### Computed formation energy, elastic constant C12, transverse speed of sound and longitudinal speed of sound for crystals of two elements

This table gives calculated values, not measured ones: the formation energy, elastic constant C12, transverse speed of sound and longitudinal speed of sound of 13 crystals of two elements, obtained with PBEsol in GPAW.

```
crystal    structure  formation energy (eV/atom)  C12 (GPa)  transverse speed of sound (km/s)  longitudinal speed of sound (km/s)
VMo7          P4/mmm                      -0.058        213                             3.509                                 6.6
CoGe           P2_13                      -0.300        137                             3.103                                 5.8
OsPb           P2_13                       1.071        136                             1.333                                 3.4
Au2Bi    cubic Laves                      -0.064        107                             1.339                                 3.2
ZnNi          P4/mmm                      -0.274        101                             2.830                                 5.5
Al6Ru            R-3                      -0.260         97                             4.068                                 7.2
Ge3C           P-6m2                       0.578         79                             2.712                                 5.1
ZnS      zinc blende                      -0.830         65                             2.870                                 5.5
SrSi2         P4_132                      -0.412         52                             2.958                                 5.4
BeTe     zinc blende                      -0.359         41                             2.810                                 4.7
MgTe        wurtzite                      -0.821         31                             1.714                                 3.7
LaSb       rock salt                      -1.258         14                             2.202                                 3.9
B2Te5           I4/m                       0.200         -5                             2.028                                 3.1
```

Crystals with a higher longitudinal speed of sound mostly have a higher transverse speed of sound as well. The tendency does not hold between OsPb and B2Te5: the longitudinal speed of sound is 3.4 km/s for OsPb and 3.1 km/s for B2Te5, but the transverse speed of sound is 1.333 km/s for OsPb and 2.028 km/s for B2Te5, so OsPb has the lower transverse speed of sound.